The table below listed the defect formation energy, maximum shift of a host atom and outward shift of the neighbours of 13 indium vacancies in crystals that contain arsenic, all calculated with PBEsol in VASP 6.6.1.

```
crystal	crystal structure	defect	defect formation energy (eV)	max. shift of a host atom (Å)	mean outward shift of neighbours (Å)
In4AsN3	P-43m	In vacancy, cell of 31 atoms	1.5	2.179	-0.769
In5Sb2As3	R3m	In vacancy (site 1 of 5), cell of 29 atoms	2.0	2.314	-0.656
AlIn4Sb3As2	R3m	In vacancy (site 3 of 4), cell of 29 atoms	1.8	0.612	-0.556
GaInAsP	P3m1	In vacancy, cell of 35 atoms	2.3	0.550	-0.446
GaIn2As3	I-4m2	In vacancy, cell of 29 atoms	3.1	0.500	-0.427
AlIn2As3	I-4m2	In vacancy, cell of 29 atoms	3.4	0.501	-0.413
Al3In2SbAs4	R3m	In vacancy (next to 3 As and 1 Sb), cell of 29 atoms	3.0	0.482	-0.405
In8As7P	I-42m	In vacancy (next to 3 As and 1 P), cell of 31 atoms	3.4	0.408	-0.320
AlInSbAs	R3m	In vacancy, cell of 27 atoms	3.3	0.320	-0.267
Ga2InAsP2	Cm	In vacancy, cell of 35 atoms	3.8	0.305	-0.256
In3AsPN	Imm2	In vacancy (next to 2 N and 2 P), cell of 29 atoms	3.4	0.829	-0.193
In6SbAsP4	Pm	In vacancy (site 1 of 6), cell of 23 atoms	3.8	0.245	-0.167
InPd5As	P4/mmm	In vacancy, cell of 27 atoms	3.6	0.050	-0.031
```

The table showed a tendency for the maximum shift of a host atom to be smaller in crystals whose outward shift of the neighbours was larger. One exception was the In vacancy in In3AsPN. Its outward shift of the neighbours of −0.193 Å was larger than the −0.427 Å of the In vacancy in GaIn2As3, but its maximum shift of a host atom of 0.829 Å was larger than the 0.500 Å of the In vacancy in GaIn2As3.